Calculations with PET-OMAD-S in UPET gave the surface energy and mean nearest-neighbour distance of 19 films with (001) faces, which are collected in the table below.

| crystal | crystal structure | film | surface energy (J/m²) | mean nearest-neighbour distance (Å) |
|---|---|---|---|---|
| MgF2(001) | Pa-3 | 7.5 Å | 0.9 | 1.9439 |
| ZrO2(001) | P2_1/c | 10.4 Å | 1.5 | 2.0144 |
| SnF2(001) | P4_12_12 | 10.3 Å | 0.2 | 2.0942 |
| Sc2InN3(001) | Immm | 9.6 Å | 2.7 | 2.1393 |
| ScN(001) | rock salt | 6.8 Å | 1.4 | 2.1807 |
| Cr2MoSi6(001) | C222 | 12.9 Å | 1.9 | 2.4341 |
| Ga(001) | Cmce | 11.2 Å | 0.7 | 2.4722 |
| Ta2NbSi6(001) | C222 | 13.2 Å | 2.3 | 2.5564 |
| Cu2Sb(001) | P4/nmm | 18.5 Å | 0.5 | 2.5603 |
| LiZn(001) | Fd-3m | 5.9 Å | 0.9 | 2.5926 |
| W2Mo5(001) | C2/m | 10.5 Å | 3.4 | 2.6004 |
| Mo(001) | bcc | 7.9 Å | 3.6 | 2.6330 |
| Ir(001) | fcc | 11.5 Å | 3.1 | 2.6590 |
| MgSe(001) | rock salt | 10.9 Å | 0.4 | 2.6611 |
| Tc(001) | fcc | 21.3 Å | 3.3 | 2.6612 |
| Al2Ga(001) | Immm | 8.7 Å | 1.0 | 2.7773 |
| Ag(001) | fcc | 10.3 Å | 1.2 | 2.8415 |
| ZrTe(001) | Pnma | 14.0 Å | 1.1 | 2.8556 |
| ZrAg(001) | P4/nmm | 19.6 Å | 2.3 | 2.8651 |

The highest surface energy in the table was that of Mo(001) (3.6 J/m²), and the lowest was that of SnF2(001) (0.2 J/m²). The values did not reveal any clear connection between the surface energy and the mean nearest-neighbour distance. The 3 crystals that contain molybdenum had a mean surface energy of 3.0 J/m², compared with 1.5 J/m² for the others.